Data set: volume per atom and minimum direct gap of crystals that contain oxygen

The table below gives calculated volume per atom and minimum direct gap for 6 crystals that contain oxygen, obtained with rVV10 as implemented in the unnamed code.

```
crystal             volume per atom (Å³)  minimum direct gap (eV)
Pb2SO (P-4m2)                      23.64                      0.4
W3Te5O (Cm)                        25.01                      0.8
Pb3TeO6 (Cmcm)                     20.82                      0.9
Cu2SO4 (Fddd)                      12.92                      1.2
AuHO2 (Pmn2_1)                     11.94                      1.6
SrCaZrSnO6 (F-43m)                 14.05                      3.6
```

Of the crystals listed, AuHO2 has the smallest volume per atom (11.94 Å³) and W3Te5O the largest (25.01 Å³). In most cases, the entries with a larger volume per atom are those with a smaller minimum direct gap. One counter-example is W3Te5O, whose volume per atom of 25.01 Å³ is larger than the 23.64 Å³ of Pb2SO. Even so, its minimum direct gap is larger, at 0.8 eV compared with 0.4 eV.